For this exercise we took 15 point defects in crystals that contain iron and calculated their change in volume per atom, maximum atomic spin moment and distance to the site's neighbours with PBEsol, using the unnamed code. The results are in the table.

| crystal | crystal structure | defect | change in volume (%) | max. spin moment of an atom (μB) | mean distance to neighbours (Å) |
|---|---|---|---|---|---|
| FeNi3 | Cu3Au type | Zr-doped, cell of 32 atoms | 2.519 | 2.931 | 2.56 |
| FePS | P2_1/c | 12.5% Si | 0.623 | 0.211 | 2.29 |
| Fe2B | I4/mcm | 6.25% C | -0.207 | 1.676 | 2.12 |
| FeCoNi | Imm2 | Pt-doped, cell of 27 atoms | 1.998 | 2.588 | 2.53 |
| GaFe3 | P6_3/mmc | Mn-doped, cell of 24 atoms | -0.520 | 2.133 | 2.53 |
| MnFeNi3Pd3 | Pmmm | 8.33% Li | -0.700 | 3.623 | 2.64 |
| FePt3 | P4/mmm | Pd-doped, cell of 32 atoms | -0.098 | 3.308 | 2.72 |
| FeCoPt2 | Cmmm | 12.5% Ni | -0.089 | 3.003 | 2.65 |
| FeNiCu | P3m1 | Pt-doped, cell of 27 atoms | 1.821 | 2.459 | 2.55 |
| Mn2Fe3Ni7 | Fmmm | 7.14% Ag | 3.115 | 2.851 | 2.58 |
| FeNiPt2 | P4/mmm | 25% Co | -0.594 | 3.142 | 2.65 |
| Fe | bcc | Zn-doped, cell of 32 atoms | 0.489 | 2.176 | 2.46 |
| AlFe | CsCl type | Ga-doped, cell of 32 atoms | 0.065 | 0.874 | 2.44 |
| MnAl2FeRh4 | P4/mmm | Zn-doped, cell of 32 atoms | 0.090 | 3.634 | 2.60 |
| Fe3Co5Pd2 | P3m1 | 16.7% Al | 0.887 | 2.685 | 2.56 |

The distance to the site's neighbours and the maximum atomic spin moment tended to move together. Crystals whose distance to the site's neighbours was larger mostly had a maximum atomic spin moment that was larger. The trend breaks for FeCoPt2 with 12.5% Ni and Zn-doped MnAl2FeRh4. Although the distance to the site's neighbours of FeCoPt2 with 12.5% Ni is larger (2.65 Å, compared with 2.60 Å for Zn-doped MnAl2FeRh4), the maximum atomic spin moment of FeCoPt2 with 12.5% Ni is smaller (3.003 μB, compared with 3.634 μB).

The maximum atomic spin moment was largest for Zn-doped MnAl2FeRh4 at 3.634 μB and smallest for FePS with 12.5% Si at 0.211 μB. The 3 crystals that contain manganese had a mean maximum atomic spin moment of 3.369 μB. For the other crystals the mean was 2.265 μB.